**A table of crystals of space group P-3m1 and their volume per atom and degree of spin polarisation near the Fermi level**

We calculated the volume per atom and degree of spin polarisation near the Fermi level of 8 crystals of space group P-3m1. The method was PBE, and the program was the unnamed code. The results fill the table below.

```
crystal   volume per atom (Å³)  degree of spin polarisation (%)
Ti2NbO6                   9.82                               93
ZrCrN2                   10.80                               40
Co2Pd                    12.61                               62
Ni2Pd                    12.61                               77
VMnP2                    13.02                                5
NiPd5                    14.72                               42
MnPtTe2                  22.32                                9
Mn3CdTe4                 24.72                               18
```

The degree of spin polarisation near the Fermi level and the volume per atom tend to move in opposite directions. Where the degree of spin polarisation near the Fermi level is higher, the volume per atom is usually smaller. Not every crystal fits. Mn3CdTe4 has a higher degree of spin polarisation near the Fermi level than VMnP2, 18 % against 5 %. Yet its volume per atom is larger, 24.72 Å³ against 13.02 Å³. Mn3CdTe4 has the largest volume per atom in the table, at 24.72 Å³. Ti2NbO6 has the smallest, at 9.82 Å³.